**Density, effective electron mass and volume per atom across crystals that contain scandium**

For 12 crystals that contain scandium, we calculated the density, effective electron mass and volume per atom with PBEsol in VASP 6.6.1, and the results are gathered in the table below. The mean atomic mass is not a calculated result. It follows directly from the chemical formula.

```
crystal	structure	mean atomic mass (u)	density (g/cm³)	electron mass (mₑ)	volume per atom (Å³)
Sc2Zn2AlInO8	Cm	35.03	4.89	0.28	11.91
Sc3AlCd2O8	R-3m	36.76	4.96	0.33	12.29
LaScAl4Bi2O12	P-42m	45.09	7.19	0.43	10.41
Sc2GaAsN4	Pm	36.32	4.60	0.47	13.12
Ba2ScNbO6	Amm2	50.85	6.02	1.06	14.02
LuScNb2O8	P2	44.48	6.22	1.98	11.87
Sc3Ga2InN6	Cm	39.43	5.99	0.46	10.93
ScAlCdO4	R3m	35.48	4.80	0.32	12.28
ScAlP2	P3m1	33.47	2.42	0.74	22.94
Sc2Al3BN6	Cm	22.14	3.44	1.27	10.69
ScInCu2O4	P312	43.86	5.52	0.62	13.19
Sc2GaInO6	P-3m1	37.04	5.05	0.28	12.18
```

Crystals with a higher density mostly have a higher mean atomic mass as well, although this is a tendency rather than a strict rule. An exception appears with Sc2Zn2AlInO8 and Sc2GaAsN4. The mean atomic mass of Sc2Zn2AlInO8 is lower (35.03 u, against 36.32 u for Sc2GaAsN4), even though Sc2Zn2AlInO8 has the higher density (4.89 g/cm³, against 4.60 g/cm³). The atoms of Sc2GaAsN4 are heavier than those of Sc2Zn2AlInO8, yet Sc2GaAsN4 is the less dense crystal. This is because its volume per atom, 13.12 Å³, exceeds that of Sc2Zn2AlInO8, 11.91 Å³, by enough to outweigh the heavier atoms. The density ranges from 2.42 g/cm³ for ScAlP2 up to 7.19 g/cm³ for LaScAl4Bi2O12.